**Computed effective hole mass, effective electron mass and minimum direct gap, crystals of three elements**

Calculations with GLLB-SC in GPAW 26.7.0 gave the effective hole mass, effective electron mass and minimum direct gap of the 9 crystals of three elements in this table. All crystal structures had first been relaxed with PBE. Only the mean atomic mass is taken from the formula. The calculations do not supply it.

| crystal | structure | hole mass (mₑ) | electron mass (mₑ) | minimum direct gap (eV) | mean atomic mass (u) |
|---|---|---|---|---|---|
| ZrPtGe | half-Heusler | 0.344 | 0.87 | 2.1 | 119.6 |
| Tl3BrCl2 | P-6m2 | 0.534 | 0.35 | 4.1 | 127.3 |
| Cd4SeS3 | P3m1 | 0.422 | 0.15 | 1.7 | 78.1 |
| AlIn2P3 | P3m1 | 0.254 | 0.13 | 2.1 | 58.3 |
| Mg3Te2Se | P6_3mc | 0.718 | 0.24 | 3.9 | 67.8 |
| ZrGe3O8 | C222 | 2.695 | 0.42 | 4.3 | 36.4 |
| ZnCd5Se6 | R3 | 0.277 | 0.10 | 1.4 | 91.8 |
| ZnIn2Se4 | I-42m | 0.330 | 0.14 | 1.8 | 87.3 |
| TiGeO4 | Pmmm | 2.563 | 0.52 | 3.2 | 30.7 |

ZrPtGe has the largest effective electron mass in the table, 0.87 mₑ. ZnCd5Se6 has the smallest effective electron mass, 0.10 mₑ. Crystals with a larger effective hole mass mostly have a larger effective electron mass. An exception: Mg3Te2Se has a larger effective hole mass than ZrPtGe (0.718 mₑ against 0.344 mₑ), and still its effective electron mass of 0.24 mₑ is smaller than that of ZrPtGe, 0.87 mₑ. Those that contain germanium, 3 in all, average 0.60 mₑ in effective electron mass. The remaining crystals average 0.18 mₑ.